Using GPAW at the HSE06@PBE level, we obtain the band gaps for 12 crystals of space group P-6. The table below summarizes them. The geometries rest on PBEsol, with which we relax each crystal before the calculations reported here. Unlike the other columns, the mean atomic mass requires no calculation, since the formula determines it.

```
crystal     mean atomic mass (u)  band gap (eV)
Ba3Na3BiP2                  83.5           1.11
Y3AgTeSeS3                  75.3           2.49
KY3TeSeS3                   67.6           1.83
NaY3TeSeS3                  65.8           2.16
LiY3TeSeS3                  64.0           2.44
Hf3Ge3N8                    61.8           2.91
BaSr2Cl6                    58.4           5.88
LaYCl6                      55.1           6.41
Hf3Si3N8                    52.3           3.54
Si3Sn3N8                    39.5           2.73
Zr3Si3N8                    33.6           3.28
LaYH6O6                     23.6           5.63
```

LaYCl6 shows the largest band gap in the table (6.41 eV), while Ba3Na3BiP2 shows the smallest (1.11 eV). The band gap and the mean atomic mass largely run against each other: where the band gap is larger, the mean atomic mass is usually lower.

BaSr2Cl6 and Si3Sn3N8 depart from the trend. With a band gap of 5.88 eV, BaSr2Cl6 exceeds Si3Sn3N8 (2.73 eV), yet the mean atomic mass of BaSr2Cl6, 58.4 u, is higher than that of Si3Sn3N8, 39.5 u. If we separate the 4 crystals that contain selenium from the rest, their mean band gap is 2.23 eV, against 3.94 eV for the remainder. We see a steady fall in the band gap when a single element moves down its group: LiY3TeSeS3 2.44 eV, NaY3TeSeS3 2.16 eV, KY3TeSeS3 1.83 eV.